### Results for crystals that contain germanium: maximum zone-centre phonon frequency without LO shift, volume per atom, shear modulus and elastic constant C12

We calculated the maximum zone-centre phonon frequency without LO shift, volume per atom, shear modulus and elastic constant C12 of 14 crystals that contain germanium with PET-MAD-S 1.6 in UPET 0.3.1 and give the results in the table.

```
crystal       structure  max. phonon at Γ, no LO shift (cm⁻¹)  volume per atom (Å³)  shear modulus (GPa)  C12 (GPa)
BaScGeF          P4/nmm                                   269                  25.6                   23         21
Ge2TeSe          P4/mmm                                    94                  24.6                   37         55
Ge11Sn             P3m1                                   284                  24.1                   34         37
MgAg2GeS4           I-4                                   362                  22.4                   15         49
Si14GeSn          P-42m                                   491                  21.1                   51         57
Si4Ge5C             R3m                                   643                  19.5                   54         52
TaIrGe     half-Heusler                                   212                  18.0                   79        153
CsNaGeF6          F-43m                                   582                  16.9                   11         25
W2SiGe            P-6m2                                   452                  15.4                  142        131
TaRuGe            P-6m2                                   243                  15.3                   50        249
Si7Ge3C4            R3m                                   816                  14.2                   76         52
Ge3N4              P31c                                   887                  12.4                   97        118
SiGe5N8             I-4                                   881                  10.9                  117        175
Si3Ge3N8             R3                                   918                  10.4                  133        152
```

In most cases a crystal whose elastic constant C12 is higher than another's also has a shear modulus that is higher. TaRuGe and Ge3N4 go the other way. Although the elastic constant C12 of TaRuGe is higher (249 GPa versus 118 GPa), its shear modulus of 50 GPa is lower than the 97 GPa found for Ge3N4. No crystal here has a shear modulus above that of W2SiGe, which is 142 GPa, and none has one below that of CsNaGeF6, which is 11 GPa. With an elastic constant C12 of 153 GPa for TaIrGe and 152 GPa for Si3Ge3N8, the two are close in elastic constant C12. Their shear moduli, 79 GPa and 133 GPa, are not.